Below are maximum zone-centre phonon frequency without LO shift, Fermi velocity and minimum optical phonon frequency of 10 crystals of space group P3m1. All values were calculated with PBEsol in VASP 6.6.1.

| crystal | max. phonon at Γ, no LO shift (cm⁻¹) | mean Fermi velocity (×10⁵ m/s) | min. optical phonon at Γ (cm⁻¹) |
|---|---|---|---|
| CoCuPdSn | 286.73 | 1.636 | 117 |
| TiWC | 688.67 | 2.196 | 186 |
| VSiC2 | 795.89 | 2.336 | 109 |
| TaVC | 668.69 | 2.583 | 184 |
| TiNbGe | 273.20 | 2.955 | 89 |
| ZnSiSb2 | 354.44 | 4.282 | 37 |
| VMoC | 684.41 | 4.699 | 230 |
| TaNbSi | 423.24 | 5.160 | 139 |
| CuAgAuSn | 240.57 | 9.197 | 92 |
| InAgAu2 | 167.40 | 10.426 | 48 |

Minimum optical phonon frequency tends to be higher where maximum zone-centre phonon frequency without LO shift is higher. One exception: the maximum zone-centre phonon frequency without LO shift of VSiC2 is higher than that of TaVC, 795.89 cm⁻¹ against 668.69 cm⁻¹, yet its minimum optical phonon frequency, 109 cm⁻¹, is lower than 184 cm⁻¹.

ZnSiSb2 is another exception: its maximum zone-centre phonon frequency without LO shift is higher than that of CuAgAuSn (354.44 cm⁻¹ against 240.57 cm⁻¹), yet its minimum optical phonon frequency is lower (37 cm⁻¹ against 92 cm⁻¹). The 4 crystals that contain carbon have a mean maximum zone-centre phonon frequency without LO shift of 709.41 cm⁻¹, the rest 290.93 cm⁻¹. The maximum zone-centre phonon frequency without LO shift of VSiC2, 795.89 cm⁻¹, is the highest in the table. That of InAgAu2, 167.40 cm⁻¹, is the lowest.